For 15 crystals that contain rubidium, the minimum direct gap and formation energy were calculated with PBE in VASP 6.6.1. The results are given in the following table. Unlike the other columns, the mean atomic mass derives from the chemical formula alone.

```
crystal,structure,minimum direct gap (eV),mean atomic mass (u),formation energy (eV/atom)
Cs4RbF5,C2/m,5.5,71.21,-2.6469
CsRb3Br2F2,I4/mmm,4.1,73.39,-2.1275
CsRbMg2Br6,P-6m2,3.9,74.64,-1.7291
RbKZn2F6,Fm-3m,3.7,36.93,-2.5359
Rb2CdSe2O6,R-3m,3.6,48.84,-1.2850
Rb2SnCl6,Fm-3m,2.5,55.82,-1.5153
RbLiS,P6_3/mmc,2.4,41.49,-1.1461
RbNaBi2O4,C2,2.1,73.80,-1.3381
Rb5LiS6,Amm2,1.6,52.22,-0.8528
RbAu2Br3,Cmcm,1.5,119.85,-0.6431
RbHf2AlS5O,Amm2,1.3,64.57,-1.5071
CsRbSn2Cl6,P4/mmm,1.0,66.85,-1.4466
Rb2Pd3Se4,Fddd,1.0,89.56,-0.7278
Rb2Au2I3Cl3,Fmm2,0.6,105.19,-0.9229
Rb2As3,Fmmm,0.4,79.14,-0.4235
```

Of the crystals in the table, Cs4RbF5 has the largest minimum direct gap, at 5.5 eV, and Rb2As3 has the smallest, at 0.4 eV. The data indicate that formation energy and minimum direct gap tend to move in opposite directions. A higher formation energy is mostly accompanied by a smaller minimum direct gap. One exception is RbLiS, compared with RbHf2AlS5O. Although the formation energy of RbLiS is higher (−1.1461 eV/atom against −1.5071 eV/atom), its minimum direct gap (2.4 eV) is larger than that of RbHf2AlS5O (1.3 eV). The 3 crystals that contain fluorine have a mean minimum direct gap of 4.4 eV, compared with 1.8 eV for the remaining crystals.